Table of mean nearest-neighbour distance, work function, surface energy and density of states near the Fermi level for films that contain tungsten

Calculations with r2SCAN in VASP gave the mean nearest-neighbour distance, work function, surface energy and density of states near the Fermi level shown here. The table contains 10 films that contain tungsten.

```
crystal        crystal structure    film  mean nearest-neighbour distance (Å)  work function (eV)  surface energy (J/m²)  DOS within 0.2 eV of the Fermi level (states/eV per atom)
WMo2(0001)             CdI2 type   5.4 Å                               2.5324                 3.9                   3.37                                                      1.022
AuW(110)               CsCl type  18.1 Å                               2.7489                 5.1                  -0.71                                                      0.978
ReW2(001)                   Fmmm  19.9 Å                               2.6829                 5.0                   3.56                                                      0.800
NbW(010)                    Cmme   9.1 Å                               2.7362                 4.7                   2.84                                                      0.786
NbAl6W(010)                 C2/m   3.9 Å                               2.6039                 4.4                   2.06                                                      0.754
TiWSi2(100)               Pmn2_1   6.0 Å                               2.4484                 4.5                   1.94                                                      0.612
WMoSi4(110)               P4/mmm   6.8 Å                               2.5418                 4.2                   2.35                                                      0.588
Ti2NbWO8(001)               Immm   3.4 Å                               1.9238                 4.9                   1.13                                                      0.506
WN(11-20)                WC type   7.1 Å                               2.1353                 4.5                   1.94                                                      0.494
WSiC2(11-20)                 R3m   7.7 Å                               1.8876                 4.6                   2.06                                                      0.364
```

The highest density of states near the Fermi level in the table belongs to WMo2(0001), at 1.022 states/eV per atom. The lowest belongs to WSiC2(11-20), at 0.364 states/eV per atom. The mean nearest-neighbour distance and the density of states near the Fermi level tend to rise together. Where the mean nearest-neighbour distance is larger, the density of states near the Fermi level is mostly higher too. NbW(010) and WMo2(0001) form an exception. The mean nearest-neighbour distance of NbW(010) is 2.7362 Å, against 2.5324 Å for WMo2(0001). The density of states near the Fermi level of NbW(010) is 0.786 states/eV per atom, which is lower than the 1.022 states/eV per atom of WMo2(0001). WMo2(0001) and WMoSi4(110) agree closely in mean nearest-neighbour distance, with 2.5324 Å and 2.5418 Å. They differ clearly in density of states near the Fermi level, with 1.022 states/eV per atom and 0.588 states/eV per atom. For the 3 crystals that contain silicon, the density of states near the Fermi level averages 0.521 states/eV per atom. For all others it averages 0.763 states/eV per atom.